For 7 films that contain yttrium, the table gives the ionisation energy and minimum direct gap calculated with LDA in VASP. Before these calculations, all structures were relaxed with PBEsol.

| crystal | crystal structure | film | ionisation energy (eV) | minimum direct gap (eV) |
|---|---|---|---|---|
| Y2Sc2InN5(010) | Immm | 9.3 Å | 3.998 | 0.7 |
| YSc3InN5(110) | I4mm | 9.2 Å | 3.844 | 0.6 |
| Y2Si2O7(110) | C2/m | 16.1 Å | 6.675 | 4.2 |
| Y2O3(0001) | R-3c | 10.0 Å | 3.923 | 2.7 |
| YTaO4(010) | P2/c | 16.3 Å | 7.918 | 4.1 |
| Y2SO2(11-20) | P-3m1 | 3.8 Å | 5.236 | 2.6 |
| Y2TeO2(100) | I4/mmm | 7.8 Å | 3.156 | 0.8 |

The table shows a tendency for a higher ionisation energy to go along with a larger minimum direct gap. One exception is Y2Sc2InN5(010): its ionisation energy is higher than that of Y2O3(0001) (3.998 eV against 3.923 eV), yet its minimum direct gap is smaller (0.7 eV against 2.7 eV).

The highest ionisation energy in the table belongs to YTaO4(010) (7.918 eV), the lowest to Y2TeO2(100) (3.156 eV). With almost equal ionisation energy (3.998 eV for Y2Sc2InN5(010), 3.923 eV for Y2O3(0001)), the two still differ clearly in minimum direct gap: 0.7 eV and 2.7 eV.